## Maximum zone-centre phonon frequency without LO shift, mean nearest-neighbour distance and minimum optical phonon frequency for a set of crystals that contain nickel

The maximum zone-centre phonon frequency without LO shift, mean nearest-neighbour distance and minimum optical phonon frequency in this table were calculated for 8 crystals that contain nickel with MACE-MPA-0. The calculations were run in MACE 0.3.16.

| crystal | structure | max. phonon at Γ, no LO shift (cm⁻¹) | mean nearest-neighbour distance (Å) | min. optical phonon at Γ (cm⁻¹) |
|---|---|---|---|---|
| Ni3Pd | Cu3Au type | 240.9 | 2.5788 | 149.72 |
| Ni2Pd | Immm | 214.6 | 2.5562 | 139.28 |
| Fe2CoNi8Pd | P4/mmm | 255.6 | 2.5021 | 102.74 |
| Co2NiCu2 | R3m | 250.8 | 2.4814 | 77.21 |
| Ni3Pd2PtSi3 | Pm | 403.2 | 2.3495 | 68.17 |
| NiSn3P4 | I-42m | 319.1 | 2.3258 | 64.24 |
| NiAg11Sn3Sb | Pm | 139.5 | 2.8914 | 33.09 |
| BaNiCuSb2 | I-4m2 | 168.4 | 2.8012 | -57.55 |

As a rule, though with some exceptions, the crystals with the larger mean nearest-neighbour distances have the lower maximum zone-centre phonon frequencies without LO shift. Ni3Pd goes against this trend. Its mean nearest-neighbour distance is larger than that of Ni2Pd, 2.5788 Å against 2.5562 Å. Yet its maximum zone-centre phonon frequency without LO shift is higher, 240.9 cm⁻¹ against 214.6 cm⁻¹. Among these crystals, NiAg11Sn3Sb has the largest mean nearest-neighbour distance, at 2.8914 Å, and NiSn3P4 the smallest, at 2.3258 Å. Negative entries in the phonon table are used to denote imaginary frequencies. Where such a frequency appears, the structure is not stable as given.